**Band gap, density and mean nearest-neighbour distance of crystals that contain oxygen**

Here we compare 14 crystals that contain oxygen. For each one the table gives the band gap, density and mean nearest-neighbour distance. The values come from PBE calculations in GPAW.

```
crystal     structure  band gap (eV)  density (g/cm³)  mean nearest-neighbour distance (Å)
SiO2           P3_221           5.71            2.483                               1.6359
SrCaZr2O6       I-42m           3.79            4.917                               2.1863
Hf3SiO8          C2/m           2.70            8.254                               1.9345
SnPb2O4        I4/mmm           2.12            9.078                               2.1679
MnH4Br2O2        C2/m           1.86            2.854                               1.4243
KNaTaNbO6       F-43m           1.85            5.604                               2.1633
MgRh2O4        spinel           1.04            6.023                               2.0417
Sr2ZrPbO6      P4/mmm           0.67            6.327                               2.2602
MgZn3Cd2O6         Cm           0.59            5.485                               2.0294
VMoO5            I4mm           0.00            3.226                               1.8253
CaFeO2         P4/mmm           0.00            4.418                               2.0788
Mn2TeO           P3m1           0.00            5.487                               2.1796
Ba2CoMoO6       Fm-3m           0.00            6.509                               2.1502
In2CdSiO6      P4/mmm           0.00            6.392                               2.0243
```

Compare SrCaZr2O6 with Mn2TeO. The mean nearest-neighbour distance is almost equal (2.1863 Å and 2.1796 Å). The band gap is not (3.79 eV and 0.00 eV). The band gap neither rises nor falls in any clear way with the mean nearest-neighbour distance here. The mean band gap is 2.80 eV for the 3 crystals that contain silicon and 1.08 eV for all others.